Here are the volume per atom and maximum atomic spin moment I got for 8 crystals of two elements. All values were calculated in VASP with PBEsol.

\begin{tabular}{lrrr}
\hline
crystal & structure & volume per atom (Å³) & max. spin moment of an atom (μB) \\
\hline
CoAg2 & I4/mmm & 14.66 & 1.7 \\
MnPt3 & Cu3Au type & 14.51 & 3.7 \\
NiPt4 & I4/m & 14.19 & 0.5 \\
CoPt & Pmma & 12.92 & 1.9 \\
FeRu3 & Cu3Au type & 12.67 & 1.3 \\
V3Cu & Pm-3n & 12.59 & 0.2 \\
Co3Rh2 & Fmmm & 12.12 & 1.8 \\
Fe4Pd & Fmmm & 11.99 & 2.6 \\
\hline
\end{tabular}

Across these crystals, knowing the maximum atomic spin moment told little about the volume per atom. The smallest maximum atomic spin moment belonged to V3Cu (0.2 μB) and the largest maximum atomic spin moment to MnPt3 (3.7 μB).